## Computed surface energy, ionisation energy, mean nearest-neighbour distance and minimum direct gap for films that contain gallium

The table below lists the surface energy, ionisation energy, mean nearest-neighbour distance and minimum direct gap of 9 films that contain gallium, all calculated with PBE in GPAW.

| crystal | crystal structure | film | surface energy (J/m²) | ionisation energy (eV) | mean nearest-neighbour distance (Å) | minimum direct gap (eV) |
|---|---|---|---|---|---|---|
| GaSb(11-20) | wurtzite | 8.8 Å | 0.381 | 4.796 | 2.66 | 1.16 |
| LiGaTe2(110) | I-42d | 9.1 Å | 0.278 | 5.609 | 2.63 | 1.93 |
| Ga3Sb2As(11-20) | P3m1 | 6.4 Å | 0.475 | 4.754 | 2.59 | 0.55 |
| Ga5SbAs4(010) | Cm | 8.3 Å | 0.505 | 4.881 | 2.50 | 1.08 |
| AlGa2As3(100) | Imm2 | 8.1 Å | 0.607 | 5.112 | 2.47 | 1.33 |
| AlGa4As5(010) | Cm | 4.1 Å | 0.468 | 5.328 | 2.43 | 1.78 |
| LiGaS2(11-20) | R3m | 9.0 Å | 0.209 | 5.946 | 2.35 | 2.01 |
| GaInS3(11-20) | R3c | 12.9 Å | 0.032 | 6.322 | 2.33 | 1.43 |
| Ga2S3(010) | Cc | 6.6 Å | 0.353 | 6.111 | 2.28 | 2.04 |

In most cases, the crystals with a larger minimum direct gap also show a higher ionisation energy. Exceptions exist. Take LiGaTe2(110): its minimum direct gap, 1.93 eV, is larger than that of GaInS3(11-20), 1.43 eV. Yet its ionisation energy, 5.609 eV, is lower than that of GaInS3(11-20), 6.322 eV. Of all entries, GaInS3(11-20) has the highest ionisation energy at 6.322 eV, and Ga3Sb2As(11-20) has the lowest ionisation energy at 4.754 eV. The 3 crystals that contain sulfur have a mean ionisation energy of 6.126 eV. The rest average 5.080 eV.